Data set: density of states near the Fermi level and mean nearest-neighbour distance of films that contain iridium

This data set lists the density of states near the Fermi level and mean nearest-neighbour distance of 10 films that contain iridium. All values were calculated with r2SCAN in the unnamed plane-wave code.

| crystal | crystal structure | film | DOS within 0.2 eV of the Fermi level (states/eV per atom) | mean nearest-neighbour distance (Å) |
|---|---|---|---|---|
| Al6CuIrMo(100) | I4mm | 6.0 Å | 0.5 | 2.4915 |
| ZrTaIr2Si2(100) | Pmn2_1 | 3.9 Å | 0.6 | 2.4810 |
| BaIrGe(100) | P4/nmm | 6.3 Å | 0.4 | 2.6674 |
| Co2PtIrSi4(010) | – | 12 Å, Ir at the surface | 0.3 | 2.2701 |
| IrRu(10-10) | P-3m1 | 9.4 Å | 1.3 | 2.6120 |
| Mn3Al3Ir2(0001) | – | 8 Å, Al at the surface | 0.8 | 2.4467 |
| TiIrO4(010) | Cmmm | 9.7 Å | 0.5 | 1.9266 |
| CoIrSiGe(001) | P2_1 | 9.4 Å | 0.7 | 2.3383 |
| LaIrP(110) | I4_1md | 8.7 Å | 0.5 | 2.5408 |
| LaIrGe3(100) | I4mm | 6.7 Å | 0.3 | 2.5769 |

There is no discernible trend connecting mean nearest-neighbour distance with density of states near the Fermi level in this set.